Calculated density, volume per atom, minimum optical phonon frequency and maximum zone-centre phonon frequency without LO shift for crystals that contain nitrogen

For 7 crystals that contain nitrogen, the density, volume per atom, minimum optical phonon frequency and maximum zone-centre phonon frequency without LO shift were calculated with PBEsol, using VASP, and are collected in the following table.

| crystal | density (g/cm³) | volume per atom (Å³) | min. optical phonon at Γ (cm⁻¹) | max. phonon at Γ, no LO shift (cm⁻¹) |
|---|---|---|---|---|
| Al4P3N (Amm2) | 2.55 | 17.51 | 90.9 | 556 |
| HgSn2C3N6 (C2/m) | 4.77 | 16.20 | −88.0 | 2091 |
| YSc4InN6 (C2/m) | 5.41 | 11.96 | 133.6 | 613 |
| In3As2N (I-4m2) | 6.04 | 23.28 | 39.3 | 381 |
| HfMoN2F2 (P-4m2) | 8.76 | 10.76 | 112.1 | 649 |
| Nb2WCN2 (Amm2) | 10.73 | 10.56 | 223.5 | 652 |
| TaWCN (R3m) | 15.20 | 10.67 | 126.2 | 759 |

Where the volume per atom is larger, the minimum optical phonon frequency is mostly lower. An exception is seen with Al4P3N and HgSn2C3N6: Al4P3N has the larger volume per atom (17.51 Å³ against 16.20 Å³), yet its minimum optical phonon frequency (90.9 cm⁻¹) is higher than that of HgSn2C3N6 (−88.0 cm⁻¹). Of all crystals listed, In3As2N has the largest volume per atom, at 23.28 Å³, and Nb2WCN2 the smallest, at 10.56 Å³. In the phonon table, imaginary frequencies have been written as negative values. When one of these is found, the structure cannot be regarded as stable in its present form.